Below are calculated Fermi velocity and density of states near the Fermi level for 9 crystals of three elements. Method: r2SCAN+SOC, program: the unnamed code. The crystal structures were relaxed with PBEsol beforehand.

```
crystal           mean Fermi velocity (×10⁵ m/s)  DOS within 0.2 eV of the Fermi level (states/eV per atom)
Al2CuAg (P-6m2)                            8.979                                                       0.23
Hf2CN (P-3m1)                              5.941                                                       0.26
HgGeSb2 (R3m)                              4.523                                                       0.27
TaW2Mo (P2/m)                              7.479                                                       0.34
TaNbN (P3m1)                               6.431                                                       0.37
InCuO2 (P3m1)                              1.811                                                       0.39
GaInTe2 (R-3m)                             9.238                                                       0.41
TaWMo2 (Heusler)                           7.328                                                       0.44
ZrTaW2 (P2/m)                              4.326                                                       1.03
```

ZrTaW2 has the highest density of states near the Fermi level in the table at 1.03 states/eV per atom, and Al2CuAg the lowest at 0.23 states/eV per atom. Within this table, knowing the density of states near the Fermi level doesn't help much in guessing the Fermi velocity. The 3 crystals that contain tungsten have a mean density of states near the Fermi level of 0.60 states/eV per atom, the others one of 0.32 states/eV per atom.